**Calculated bulk modulus, Debye temperature and mean nearest-neighbour distance of crystals of three elements**

For 11 crystals of three elements, the bulk modulus, Debye temperature and mean nearest-neighbour distance given here were calculated with HSEsol, using the unnamed plane-wave code. The column for mean atomic mass needs no calculation, since it follows from the chemical formula.

| crystal | bulk modulus (GPa) | mean atomic mass (u) | elastic Debye temperature (K) | mean nearest-neighbour distance (Å) |
|---|---|---|---|---|
| ZrNbC2 (P-3m1) | 293.22 | 52 | 793.52 | 2.2606 |
| CrMoP2 (P-6m2) | 244.45 | 52 | 717.30 | 2.3372 |
| CrMoP2 (P-3m1) | 243.57 | 52 | 716.47 | 2.3261 |
| Y3InO6 (R3) | 162.39 | 48 | 474.00 | 2.1743 |
| Y3CdN (Pm-3m) | 91.89 | 79 | 404.40 | 2.5891 |
| MgScCu2 (Heusler) | 84.94 | 49 | 363.39 | 2.7461 |
| SrNiF6 (R-3m) | 63.54 | 33 | 353.20 | 1.8597 |
| CuPd2Sn (P4/mmm) | 167.33 | 99 | 307.19 | 2.7444 |
| InCuSn (half-Heusler) | 72.78 | 99 | 225.82 | 2.7325 |
| InAuSn (half-Heusler) | 79.30 | 144 | 163.97 | 2.8437 |
| SrNiBr6 (R-3m) | 11.91 | 78 | 130.63 | 2.4511 |

ZrNbC2 shows the highest bulk modulus in the table (293.22 GPa), while the lowest belongs to SrNiBr6 (11.91 GPa). In general, the bulk modulus tends to be higher where the Debye temperature is higher, though not in every case. Y3CdN goes against this trend. Its Debye temperature is higher than that of CuPd2Sn, 404.40 K against 307.19 K. Yet its bulk modulus is lower, 91.89 GPa against 167.33 GPa.